Computed Fermi velocity and lattice parameter a for a set of crystals of space group F-43m that contain palladium

The table lists the Fermi velocity and lattice parameter a of 7 crystals of space group F-43m that contain palladium, calculated with LDA in VASP. Unlike the other columns, the mean atomic mass requires no calculation beyond the formula.

```
crystal   mean Fermi velocity (×10⁵ m/s)   a (Å)  mean atomic mass (u)
InAgAuPd                          11.715  6.4206                   132
CuAgPdSn                          10.622  6.2762                    99
Li2AlPd                            8.581  5.9768                    37
Li2PdSb                            8.345  6.2369                    61
InAuPdSn                           7.404  6.7198                   134
InAuPdSb                           5.239  6.7583                   135
InCoCuPd                           2.725  5.9946                    86
```

The table shows a broad positive relation between lattice parameter a and mean atomic mass: a larger lattice parameter a usually accompanies a higher mean atomic mass. Counter to this, Li2PdSb combines a larger lattice parameter a than InCoCuPd (6.2369 Å against 5.9946 Å) with a lower mean atomic mass (61 u against 86 u).